Each row is one of 13 point defects in crystals that contain antimony, with its distance to the site's neighbours, density of states near the Fermi level and change in volume per atom as calculated with r2SCAN in VASP.

```json
[
  {"crystal": "Ga2SbP", "crystal structure": "R3m", "defect": "25% Cd", "mean distance to neighbours (Å)": 2.732, "DOS within 0.4 eV of the Fermi level (states/eV per atom)": 0.17, "change in volume (%)": 2.652},
  {"crystal": "SrAg4Sb2", "crystal structure": "R-3m", "defect": "25% Cd", "mean distance to neighbours (Å)": 3.179, "DOS within 0.4 eV of the Fermi level (states/eV per atom)": 0.22, "change in volume (%)": 1.868},
  {"crystal": "GaIn2SbAs2", "crystal structure": "P3m1", "defect": "12.5% Sn", "mean distance to neighbours (Å)": 2.676, "DOS within 0.4 eV of the Fermi level (states/eV per atom)": 0.12, "change in volume (%)": 1.291},
  {"crystal": "WMoSb2P2", "crystal structure": "Cm", "defect": "25% Te", "mean distance to neighbours (Å)": 2.728, "DOS within 0.4 eV of the Fermi level (states/eV per atom)": 0.34, "change in volume (%)": 0.692},
  {"crystal": "Ti2SbP", "crystal structure": "P6_3/mmc", "defect": "25% Cd", "mean distance to neighbours (Å)": 3.001, "DOS within 0.4 eV of the Fermi level (states/eV per atom)": 0.56, "change in volume (%)": 0.461},
  {"crystal": "AlBSbN", "crystal structure": "R3m", "defect": "14.3% Zn", "mean distance to neighbours (Å)": 2.219, "DOS within 0.4 eV of the Fermi level (states/eV per atom)": 0.09, "change in volume (%)": 0.460},
  {"crystal": "Nb6BiSb", "crystal structure": "Pm-3", "defect": "Sn-doped, cell of 32 atoms", "mean distance to neighbours (Å)": 2.969, "DOS within 0.4 eV of the Fermi level (states/eV per atom)": 0.72, "change in volume (%)": 0.220},
  {"crystal": "Ta3Sb", "crystal structure": "Pm-3n", "defect": "Sn-doped, cell of 32 atoms", "mean distance to neighbours (Å)": 2.956, "DOS within 0.4 eV of the Fermi level (states/eV per atom)": 0.45, "change in volume (%)": 0.167},
  {"crystal": "Al4SbAs2N", "crystal structure": "Pmm2", "defect": "Si-doped, cell of 32 atoms", "mean distance to neighbours (Å)": 2.377, "DOS within 0.4 eV of the Fermi level (states/eV per atom)": 0.11, "change in volume (%)": 0.003},
  {"crystal": "AuSb2", "crystal structure": "Pa-3", "defect": "12.5% Zn", "mean distance to neighbours (Å)": 2.787, "DOS within 0.4 eV of the Fermi level (states/eV per atom)": 0.38, "change in volume (%)": -0.403},
  {"crystal": "AlIn2Sb2As", "crystal structure": "P3m1", "defect": "S-doped, cell of 24 atoms", "mean distance to neighbours (Å)": 2.621, "DOS within 0.4 eV of the Fermi level (states/eV per atom)": 0.13, "change in volume (%)": -1.716},
  {"crystal": "MgAgSb", "crystal structure": "half-Heusler", "defect": "Ge-doped, cell of 24 atoms", "mean distance to neighbours (Å)": 2.709, "DOS within 0.4 eV of the Fermi level (states/eV per atom)": 0.13, "change in volume (%)": -2.098},
  {"crystal": "AlGa2Sb2P", "crystal structure": "P3m1", "defect": "Ge-doped, cell of 24 atoms", "mean distance to neighbours (Å)": 2.443, "DOS within 0.4 eV of the Fermi level (states/eV per atom)": 0.15, "change in volume (%)": -2.264}
]
```

Most of the time, the crystal with the higher density of states near the Fermi level is also the one with the larger distance to the site's neighbours. One exception is Sn-doped Ta3Sb against SrAg4Sb2 with 25% Cd: Sn-doped Ta3Sb has the higher density of states near the Fermi level (0.45 states/eV per atom against 0.22 states/eV per atom), yet its distance to the site's neighbours is smaller, 2.956 Å against 3.179 Å. If you put Ge-doped AlGa2Sb2P next to GaIn2SbAs2 with 12.5% Sn, you see the tendency fail again. The density of states near the Fermi level of Ge-doped AlGa2Sb2P is higher (0.15 states/eV per atom against 0.12 states/eV per atom), but its distance to the site's neighbours (2.443 Å) is smaller than that of GaIn2SbAs2 with 12.5% Sn (2.676 Å). Nothing in the table has a distance to the site's neighbours above that of SrAg4Sb2 with 25% Cd, 3.179 Å, or below that of AlBSbN with 14.3% Zn, 2.219 Å.